## Volume per atom and maximum atomic spin moment for a set of crystals of space group F-43m that contain iron

For 8 crystals of space group F-43m that contain iron, volume per atom and maximum atomic spin moment were calculated with PBEsol using VASP 6.6.1. The results are given below. Mean atomic masses are derived from the formulas, not from the calculations.

```json
[
  {"crystal": "V4FeS8", "volume per atom (Å³)": 16.26, "mean atomic mass (u)": 39.7, "max. spin moment of an atom (μB)": 3.065},
  {"crystal": "SrCaFeBiO6", "volume per atom (Å³)": 13.10, "mean atomic mass (u)": 48.9, "max. spin moment of an atom (μB)": 2.413},
  {"crystal": "Nb4FeS8", "volume per atom (Å³)": 18.51, "mean atomic mass (u)": 52.6, "max. spin moment of an atom (μB)": 3.199},
  {"crystal": "FeCuRh4S8", "volume per atom (Å³)": 16.34, "mean atomic mass (u)": 56.3, "max. spin moment of an atom (μB)": 2.664},
  {"crystal": "ZrAlFe4", "volume per atom (Å³)": 12.78, "mean atomic mass (u)": 56.9, "max. spin moment of an atom (μB)": 1.585},
  {"crystal": "MnInFeCo", "volume per atom (Å³)": 12.96, "mean atomic mass (u)": 71.1, "max. spin moment of an atom (μB)": 2.610},
  {"crystal": "Ta4FeS8", "volume per atom (Å³)": 18.46, "mean atomic mass (u)": 79.7, "max. spin moment of an atom (μB)": 3.148},
  {"crystal": "Mn2FePt", "volume per atom (Å³)": 12.52, "mean atomic mass (u)": 90.2, "max. spin moment of an atom (μB)": 2.879}
]
```

- Of all entries, Nb4FeS8 shows the largest volume per atom (18.51 Å³) and Mn2FePt the smallest (12.52 Å³).
- The data show a tendency for maximum atomic spin moment to increase with volume per atom: entries with a larger volume per atom mostly have a larger maximum atomic spin moment.
- The tendency does not hold for SrCaFeBiO6 compared with Mn2FePt. With volume per atom values of 13.10 Å³ and 12.52 Å³, their maximum atomic spin moments are 2.413 μB and 2.879 μB, so the maximum atomic spin moment of SrCaFeBiO6 is smaller.
- The series V4FeS8 16.26 Å³, Nb4FeS8 18.51 Å³, Ta4FeS8 18.46 Å³ shows no steady trend in volume per atom, although only one element changes down its group.
- Similar volume per atom does not imply similar maximum atomic spin moment: ZrAlFe4 (12.78 Å³, 1.585 μB) and MnInFeCo (12.96 Å³, 2.610 μB) are an example.